Crystals of three elements: calculated minimum direct gaps

For this part of the work we calculated the minimum direct gaps of 11 crystals of three elements, using SCAN as implemented in VASP 6.6.1, and the results are collected in the table below. The structures used here were relaxed beforehand with PBEsol. The mean atomic mass depends only on the formula, so it is not an outcome of the calculations.

```
crystal	mean atomic mass (u)	minimum direct gap (eV)
LiZnSb (P6_3mc)	65	0.403
Cd5Te3Se2 (R3m)	110	0.559
W3MoO12 (Pmm2)	52	0.666
SrHgTe2 (R-3m)	136	0.789
LaYS3 (P3m1)	65	2.522
ScInN2 (I-42d)	47	2.710
Rb3TaO8 (I-42m)	47	4.034
HfTi2O6 (C2)	41	4.362
YTaO4 (P2/c)	56	4.863
NaPN2 (I-42d)	20	5.360
SiCO4 (P2_1)	17	7.031
```

Among these crystals, SiCO4 has the largest minimum direct gap, at 7.031 eV, while LiZnSb has the smallest, at 0.403 eV. As the minimum direct gap becomes larger, the mean atomic mass generally becomes lower, though a few crystals may depart from this pattern. Against this trend, SrHgTe2 combines a larger minimum direct gap than LiZnSb (0.789 eV versus 0.403 eV) with a mean atomic mass that is higher (136 u versus 65 u). Likewise, YTaO4 does not follow the pattern when set beside ScInN2. Its minimum direct gap is larger (4.863 eV compared with 2.710 eV), while its mean atomic mass is higher (56 u compared with 47 u). For the rest of the table the mean minimum direct gap is 2.057 eV, whereas for the 5 crystals that contain oxygen it is 4.191 eV.